## Table of band gap and effective electron mass for crystals that contain arsenic

Calculations with r2SCAN in GPAW 26.7.0 gave the band gap and effective electron mass shown here for 12 crystals that contain arsenic. All structures had been relaxed with PBEsol before these calculations.

```
crystal       structure  band gap (eV)  electron mass (mₑ)
OsAsP              P2/m          0.768               0.751
Ca3As2O8           R-3m          4.787               0.449
CsSr2AsCl2        P-6m2          0.750               0.366
Al4As3P            Amm2          1.652               0.304
Al3InSb3As          R3m          0.886               0.160
AlGa2InAs2P2         Pm          0.882               0.120
BaNaAs            P-6m2          0.458               0.111
Al4Ga2SbAs5        P3m1          0.316               0.106
AlGa2As3          I-4m2          1.424               0.085
GaIn2AsP2            Cc          1.149               0.078
AlIn2As2P          P3m1          1.023               0.077
In7SbAs2P4           Cm          0.329               0.040
```

Of all entries, OsAsP has the largest effective electron mass, 0.751 mₑ, and In7SbAs2P4 the smallest effective electron mass, 0.040 mₑ. Sorting the entries by band gap does not bring the effective electron mass into any clear order. Averaged over the 5 crystals that contain indium, the effective electron mass is 0.095 mₑ. Over the others it is 0.310 mₑ.